Table of elastic constant C33, transverse speed of sound and formation energy for crystals of four elements

This entry records elastic constant C33, transverse speed of sound and formation energy of 13 crystals of four elements. The values were calculated with PET-OMat-S+D3(BJ), using UPET 0.3.1.

| crystal | C33 (GPa) | transverse speed of sound (km/s) | formation energy (eV/atom) |
|---|---|---|---|
| YSc2AlN4 (P4/mmm) | 393 | 5.511 | -1.75 |
| ScAl2InN4 (P4/mmm) | 348 | 5.215 | -0.97 |
| ZrTiCo2P2 (P-4m2) | 335 | 4.068 | -1.05 |
| YScIn2N4 (P4mm) | 295 | 3.969 | -0.92 |
| Hf2InPt2Sb (I-42d) | 223 | 2.288 | -0.88 |
| Al4GaAs4P (R3m) | 147 | 3.296 | -0.41 |
| Ga4Sb2AsP (P-4m2) | 91 | 2.596 | -0.17 |
| ScInB2S6 (R-3) | 86 | 3.154 | -0.86 |
| Ga2CdSnAs4 (I-42m) | 83 | 2.146 | -0.15 |
| Cd3HgSe3S (R3m) | 77 | 1.519 | -0.47 |
| ZnCdHgTe3 (P3m1) | 75 | 1.478 | -0.26 |
| Cd4TeSe2S (P-42m) | 59 | 1.554 | -0.52 |
| Rb4CdAsP (R3m) | 32 | 1.390 | -0.33 |

Of the crystals listed, Ga2CdSnAs4 had the highest formation energy, -0.15 eV/atom, and YSc2AlN4 the lowest formation energy, -1.75 eV/atom. In most pairs of crystals, the one with the higher elastic constant C33 had the lower formation energy.

The comparison of Ga4Sb2AsP with Cd4TeSe2S ran the other way. With 91 GPa against 59 GPa, Ga4Sb2AsP had the higher elastic constant C33, yet its formation energy of -0.17 eV/atom was higher than the -0.52 eV/atom of Cd4TeSe2S. The tendency also failed for Ga2CdSnAs4 compared with Rb4CdAsP: the elastic constant C33 was 83 GPa for Ga2CdSnAs4 and 32 GPa for Rb4CdAsP, so Ga2CdSnAs4 had the higher elastic constant C33, but the formation energy of Ga2CdSnAs4 (-0.15 eV/atom) was higher than that of Rb4CdAsP (-0.33 eV/atom). Averaged over the 3 crystals that contain nitrogen, the formation energy was -1.21 eV/atom. For the rest it was -0.51 eV/atom.